## Results for crystals of two elements: density, minimum optical phonon frequency and mean nearest-neighbour distance

This table collects 8 crystals of two elements. Their density, minimum optical phonon frequency and mean nearest-neighbour distance were calculated with MACE 0.3.16 at the MACE-MPA-0 level. No calculation was needed for the mean atomic mass, because it is set by the formula of each crystal.

```
crystal          mean atomic mass (u)  density (g/cm³)  min. optical phonon at Γ (cm⁻¹)  mean nearest-neighbour distance (Å)
Sr3Sb4 (Fdd2)                  107.13            5.070                             32.5                                3.131
Ti2Nb (Cmcm)                    62.88            5.964                            -45.5                                2.762
InSb (P4/mmm)                  118.29            7.014                            -38.0                                3.250
Cr3Ga (Pm-3n)                   56.43            7.635                            143.9                                2.375
PtTe (P4_2/mmc)                161.34            9.839                             76.4                                2.642
Ag3Pd (I4/mmm)                 107.51           10.359                            107.9                                2.894
CuRu3 (Pmm2)                    91.69           11.382                            101.7                                2.615
WP (I4_1md)                    107.41           12.526                            116.3                                2.443
```

The minimum optical phonon frequency spans from -45.5 cm⁻¹ for Ti2Nb up to 143.9 cm⁻¹ for Cr3Ga. Looking at minimum optical phonon frequency and mean nearest-neighbour distance side by side, most crystals with a higher minimum optical phonon frequency show a smaller mean nearest-neighbour distance. An example that goes the other way: the minimum optical phonon frequency of Sr3Sb4 (32.5 cm⁻¹) is higher than that of Ti2Nb (-45.5 cm⁻¹), and still Sr3Sb4 has a larger mean nearest-neighbour distance, 3.131 Å compared with 2.762 Å.

The phonon frequencies are listed below. Any negative number here marks an imaginary frequency, which shows that the structure is unstable in this form.